For this table we calculated the maximum shift of a host atom and gap between filled and empty levels of 14 point defects in crystals that contain oxygen, using PBEsol as implemented in VASP 6.6.1.

```
crystal	crystal structure	defect	max. shift of a host atom (Å)	gap between filled and empty levels (eV)
HfGeO4	I4_1/a	Hf vacancy, cell of 23 atoms	0.786	3.42
ZnAlGaO4	R3m	Ga-on-Al antisite, cell of 28 atoms	0.057	1.76
Sn2SO3	R-3m	Sn interstitial, cell of 25 atoms	0.495	0.45
Y2TeO2	I4/mmm	Te vacancy, cell of 24 atoms	0.215	0.04
Cd4SiGeO8	P2/m	Si-on-Cd antisite (site 1 of 2), cell of 28 atoms	0.508	0.00
YScNb2O8	P2	Nb vacancy (4-fold site), cell of 23 atoms	0.587	0.00
NbAlPb2O6	P4/mmm	Pb vacancy, cell of 29 atoms	0.481	0.00
CaTi4P6O24	R-3	Ti interstitial, cell of 36 atoms	0.441	0.00
LiIO3	P6_3	F interstitial, cell of 31 atoms	1.490	0.00
Y2ScAlO6	P-6m2	Li interstitial, cell of 31 atoms	0.204	0.00
MgCdSn2O6	R3	Cd vacancy, cell of 39 atoms	0.171	0.00
LiNbZnO4	P4_122	Zn vacancy, cell of 27 atoms	0.164	0.00
ScAlCu2O4	P2/m	Al vacancy, cell of 31 atoms	0.390	0.00
Al2O3	R3m	Al vacancy (5-fold site), cell of 34 atoms	0.223	0.00
```

If you sort by maximum shift of a host atom, the F interstitial in LiIO3 comes out on top with 1.490 Å, while the Ga-on-Al antisite in ZnAlGaO4 sits at the bottom with 0.057 Å. We see no clear connection between gap between filled and empty levels and maximum shift of a host atom across these crystals.